Table of calculated maximum atomic spin moment and band gap for crystals of space group P4/nmm that contain antimony

Listed below are the maximum atomic spin moment and band gap of 7 crystals of space group P4/nmm that contain antimony, as calculated with PBEsol using Quantum ESPRESSO. The mean atomic mass depends only on the chemical formula and is therefore not a result of the calculations.

| crystal | max. spin moment of an atom (μB) | band gap (eV) | mean atomic mass (u) |
|---|---|---|---|
| CsVSb | 0.70 | 0.0 | 102 |
| CsFeSb | 2.31 | 0.0 | 104 |
| MnFeSb | 3.05 | 0.0 | 78 |
| NaMnSb | 3.60 | 0.3 | 67 |
| KMnSb | 3.75 | 0.6 | 72 |
| RbMnSb | 3.81 | 0.7 | 87 |
| CsMnSb | 3.81 | 0.6 | 103 |

When the crystals are divided according to whether they contain caesium, the mean maximum atomic spin moment is 2.27 μB for the 3 that do and 3.55 μB for those that do not. The band gaps and maximum atomic spin moments in the table are broadly correlated: crystals with a larger band gap mostly show a larger maximum atomic spin moment.